Ran 7 films that contain rubidium in GPAW with PBE0@PBE. The table lists the resulting band gap, electron affinity and ionisation energy. Structures were relaxed beforehand with a different method, r2SCAN.

```
crystal	crystal structure	film	band gap (eV)	electron affinity (eV)	ionisation energy (eV)
Rb2SnCl6(111)	Fm-3m	11.7 Å	4.8	3.445	8.3
RbBrO3(11-20)	R3m	12.3 Å	6.4	1.605	8.0
Rb2SnBr6(111)	Fm-3m	6.1 Å	3.6	4.024	7.6
RbK2Cl3(010)	Immm	12.7 Å	6.9	0.667	7.5
RbBr(110)	rock salt	7.4 Å	5.4	1.195	6.6
Rb2CO3(10-11)	P6_3/mcm	6.1 Å	4.5	0.449	4.9
Rb2Se(110)	antifluorite	5.7 Å	3.1	1.119	4.2
```

Sorting by electron affinity roughly sorts by ionisation energy too. A larger electron affinity mostly goes with a higher ionisation energy. Not all pairs follow. For Rb2SnBr6(111), electron affinity is 4.024 eV and ionisation energy is 7.6 eV. For Rb2SnCl6(111), electron affinity is 3.445 eV and ionisation energy is 8.3 eV. So the larger electron affinity comes with the lower ionisation energy here. Electron affinity runs from 0.449 eV for Rb2CO3(10-11) up to 4.024 eV for Rb2SnBr6(111).